## A comparison of films that contain aluminium by density of states near the Fermi level, work function and surface energy

The table below lists the density of states near the Fermi level, work function and surface energy of 12 films that contain aluminium, all of which I calculated with PBEsol in GPAW 26.7.0.

```
crystal            crystal structure    film  DOS within 0.2 eV of the Fermi level (states/eV per atom)  work function (eV)  surface energy (J/m²)
Zr4AlPb(11-20)                 P-6m2   5.0 Å                                                        1.4               4.109                    1.5
TiAlW(001)                      Fmm2  20.9 Å                                                        1.0               4.528                    2.3
Al2Co(11-20)               CdI2 type   5.5 Å                                                        0.9               4.278                    1.8
AlGaCo2(110)                  P4/mmm   6.0 Å                                                        0.9               4.918                    2.1
MgAl2Cu(001)                    Cmcm   3.6 Å                                                        0.8               4.160                    1.6
TaAlGa2(100)                   I-4m2   5.7 Å                                                        0.7               4.569                    2.0
TiAlRu2(110)                  P4/mmm   8.5 Å                                                        0.7               4.667                    2.6
Al2GaInTe3Se(010)               Immm  14.6 Å                                                        0.4               4.118                    0.3
Al3Sn(100)                    I4/mmm   4.3 Å                                                        0.4               4.483                    0.7
MnAl2ReSn2(001)                P-4m2  18.3 Å                                                        0.4               4.611                    1.1
Al2CuPt(100)                    P2_1   9.5 Å                                                        0.4               4.635                    1.9
Al3Cu2(001)                     Immm  20.8 Å                                                        0.3               4.210                    1.0
```

I found the largest work function for AlGaCo2(110), at 4.918 eV, while the smallest belongs to Zr4AlPb(11-20), at 4.109 eV. As far as I can see, the surface energy tends to be higher where the work function is larger, with some exceptions. For Al3Sn(100) and Zr4AlPb(11-20), the relation is reversed. The work function of Al3Sn(100) is larger (4.483 eV against 4.109 eV), but its surface energy is lower (0.7 J/m² against 1.5 J/m²). A further exception in my data is MnAl2ReSn2(001) compared with Al2Co(11-20). Although the work function of MnAl2ReSn2(001) is larger (4.611 eV, against 4.278 eV for Al2Co(11-20)), its surface energy is lower, at 1.1 J/m² compared with 1.8 J/m². I found that Zr4AlPb(11-20) and Al2GaInTe3Se(010) are very close in work function, with 4.109 eV and 4.118 eV, while the surface energy is 1.5 J/m² for the first and 0.3 J/m² for the second.